Below are the change in volume per atom, substitution energy and distance to the site's neighbours of 7 antimony-doped crystals, each obtained from a SevenNet-l3i5+D3(BJ) calculation in SevenNet 0.13.0.

```
crystal,crystal structure,defect,change in volume (%),substitution energy (eV),mean distance to neighbours (Å)
Si2GeSnO8,Cmmm,"Sb-doped, cell of 48 atoms",1.71,1.73,1.985
BaGa4Se7,Pc,"Sb-doped, cell of 24 atoms",1.87,1.52,2.601
HfSnSe4,P-3m1,"Sb-doped, cell of 24 atoms",-0.10,0.65,2.736
Si5SnC6,Cm,"Sb-doped, cell of 48 atoms",0.02,0.24,2.072
W4Te3Se5,P3m1,"Sb-doped, cell of 36 atoms",-0.04,0.42,2.748
W3MoTe2Se6,Pmm2,"Sb-doped, cell of 24 atoms",0.08,0.61,2.712
Li3Bi,P6_3/mmc,"Sb-doped, cell of 24 atoms",-1.11,-0.41,2.867
```

In most cases, the substitution energy is higher where the change in volume per atom is larger. Compare Sb-doped Si5SnC6 and Sb-doped HfSnSe4: change in volume per atom 0.02 % against -0.10 %, substitution energy 0.24 eV against 0.65 eV. Despite the larger change in volume per atom, Sb-doped Si5SnC6 has the lower substitution energy. The highest substitution energy belongs to Sb-doped Si2GeSnO8, at 1.73 eV. The lowest substitution energy belongs to Sb-doped Li3Bi, at -0.41 eV.

The defects considered are neutral, and atoms are exchanged with the pure elements.